The volumes per atom of 16 crystals of space group Pn-3m were computed with PBEsol in VASP. The table collects the results. The mean atomic mass needs no calculation. It follows from the formula.

| crystal | mean atomic mass (u) | volume per atom (Å³) |
|---|---|---|
| LiAg3O2 | 60 | 14.09 |
| Ag2Se | 98 | 29.11 |
| Cu2Se | 69 | 22.74 |
| Cu2S | 53 | 19.32 |
| Hg3P2 | 133 | 24.28 |
| Hg2S | 144 | 35.56 |
| Zn3P2 | 52 | 17.75 |
| Ga3CdPt2 | 119 | 18.37 |
| Zn3As2 | 69 | 19.93 |
| Pd2Si3Ge | 62 | 16.38 |
| Mg3Bi2 | 98 | 30.88 |
| Cu3Sb2 | 87 | 20.49 |
| Cd3Bi2 | 151 | 32.71 |
| Al3GaAu2 | 91 | 18.10 |
| V2MnGa2Ni3 | 59 | 11.66 |
| Cd3P2 | 80 | 23.24 |

In general, a higher mean atomic mass goes with a larger volume per atom, with some exceptions. The tendency does not hold for Ga3CdPt2 and Cd3P2. Although the mean atomic mass of Ga3CdPt2 is higher (119 u against 80 u), its volume per atom is smaller (18.37 Å³ against 23.24 Å³). Hg2S has the largest volume per atom, at 35.56 Å³, and V2MnGa2Ni3 the smallest, at 11.66 Å³. Down the group, the volume per atom rises at each step: Zn3P2 17.75 Å³, Cd3P2 23.24 Å³, Hg3P2 24.28 Å³.